# Lattice parameter a and Debye temperature of crystals of space group P-3m1 that contain antimony

Using UPET with PET-OMAD-S, we computed the lattice parameter a and Debye temperature of 13 crystals of space group P-3m1 that contain antimony. The table gives the values. We did not compute the mean atomic mass. It was obtained from the chemical formula.

| crystal | a (Å) | elastic Debye temperature (K) | mean atomic mass (u) |
|---|---|---|---|
| BaCd2Sb2 | 4.773 | 150.91 | 121.13 |
| SrCd2Sb2 | 4.700 | 173.50 | 111.19 |
| In6Sb5P | 4.108 | 175.03 | 110.72 |
| CuAuSb2 | 4.278 | 188.32 | 126.01 |
| CaCd2Sb2 | 4.633 | 190.89 | 101.68 |
| CuPtSb2 | 4.197 | 221.05 | 125.54 |
| CuPdSb2 | 4.155 | 228.39 | 103.37 |
| BaMg2Sb2 | 4.754 | 239.43 | 85.89 |
| ZrCu2Sb2 | 4.286 | 244.06 | 92.37 |
| Mg3Sb2 | 4.547 | 244.85 | 63.29 |
| SrMg2Sb2 | 4.689 | 260.25 | 75.95 |
| CaMg2Sb2 | 4.630 | 281.32 | 66.44 |
| CaMg2SbAs | 4.483 | 319.84 | 57.07 |

Crystals with a higher mean atomic mass mostly had a lower Debye temperature, though not in every case. Comparing CuPtSb2 with In6Sb5P gave an exception. CuPtSb2 had a higher mean atomic mass, 125.54 u against 110.72 u, and still a Debye temperature that was higher, 221.05 K against 175.03 K. CaMg2SbAs came out with the highest Debye temperature, 319.84 K, while BaCd2Sb2 had the lowest Debye temperature, 150.91 K. For the 5 crystals that contain magnesium, the mean Debye temperature came to 269.14 K, compared with 196.52 K for the others.